Logged here are 17 point defects in crystals that contain titanium with their density of states near the Fermi level, defect formation energy and outward shift of the neighbours, computed at the PBEsol level using Quantum ESPRESSO 7.5.

| crystal | crystal structure | defect | DOS within 0.4 eV of the Fermi level (states/eV per atom) | defect formation energy (eV) | mean outward shift of neighbours (Å) |
|---|---|---|---|---|---|
| ZrTiNbN3 | Imm2 | Ti vacancy, cell of 29 atoms | 0.4 | 2.9 | 0.100 |
| Ti3AlN4 | P-43m | Ti-on-Al antisite, cell of 32 atoms | 0.5 | -1.6 | 0.090 |
| Ti2CS | P6_3/mmc | Ti vacancy, cell of 31 atoms | 0.3 | 5.1 | 0.075 |
| Ti3WC4 | R-3m | C vacancy (next to 6 Ti), cell of 31 atoms | 0.3 | 0.9 | 0.075 |
| Ti3CN2 | Immm | Ti vacancy (site 1 of 2), cell of 29 atoms | 0.3 | 5.2 | 0.071 |
| Ti2CrN3 | P-3m1 | N vacancy (next to 6 Ti), cell of 23 atoms | 0.5 | 2.9 | 0.056 |
| TiNbN2 | I4_1/amd | Nb-on-Ti antisite, cell of 32 atoms | 0.5 | 1.5 | 0.050 |
| TiC | P6_3/mmc | C vacancy, cell of 31 atoms | 0.2 | 1.7 | 0.048 |
| ZrTiN2 | R-3m | Zr vacancy, cell of 27 atoms | 0.3 | 2.9 | 0.037 |
| TiWN2 | P-3m1 | N vacancy, cell of 35 atoms | 0.4 | 3.6 | 0.036 |
| Ti4Nb3Al9 | P4/mmm | Nb-on-Al antisite (next to 8 Al and 4 Ti), cell of 32 atoms | 0.6 | -0.6 | 0.028 |
| Ti5Si3 | P6_3/mcm | Ti-on-Si antisite, cell of 32 atoms | 0.8 | 4.6 | 0.017 |
| TiMoN | P3m1 | Ti vacancy, cell of 26 atoms | 0.5 | 4.0 | 0.003 |
| TiMoN2 | P6_3/mmc | Ti-on-Mo antisite, cell of 32 atoms | 0.5 | -1.8 | -0.010 |
| Ti5V3Si8 | Cmmm | Si vacancy (next to 4 Si, 6 Ti and 2 V), cell of 31 atoms | 0.8 | 2.2 | -0.018 |
| Ti3Al8Mo | Imm2 | Ti vacancy (site 1 of 3), cell of 23 atoms | 0.5 | 2.0 | -0.019 |
| Ti2SnBrN3 | P4/mmm | N vacancy (6-fold site), cell of 27 atoms | 0.5 | 0.8 | -0.042 |

Defect formation energy and density of states near the Fermi level do not appear to be connected in any clear way across these crystals. Of the crystals listed, the Ti vacancy in Ti3CN2 has the highest defect formation energy, at 5.2 eV, whilst the Ti-on-Mo antisite in TiMoN2 has the lowest, at -1.8 eV. Defect energies are given for neutral defects, with atoms exchanged with the pure elements.